**Computed density and estimated Vickers hardness across crystals that contain gallium**

The table below lists the density and estimated Vickers hardness of 8 crystals that contain gallium, all calculated with PET-OMat-S in UPET.

| crystal | structure | density (g/cm³) | estimated Vickers hardness (GPa) |
|---|---|---|---|
| AlGaIn2N4 | P-42m | 5.896 | 12.22 |
| AlGa2BP2N2 | Pm | 4.016 | 12.12 |
| Ga3AsPN | P2_1 | 5.051 | 8.38 |
| Ga3As2P | P3m1 | 4.732 | 6.18 |
| AlGa5As6 | P3m1 | 4.803 | 5.88 |
| Ga2SbP | P-4m2 | 4.805 | 5.48 |
| GaIn6As6P | R3m | 5.175 | 4.08 |
| GaIn2Sb2P | Imm2 | 5.180 | 3.65 |

Knowing the estimated Vickers hardness of a crystal here tells you little about its density, since the two show no clear connection. Although the estimated Vickers hardness of AlGaIn2N4 (12.22 GPa) is close to that of AlGa2BP2N2 (12.12 GPa), the density is 5.896 g/cm³ for AlGaIn2N4 and 4.016 g/cm³ for AlGa2BP2N2.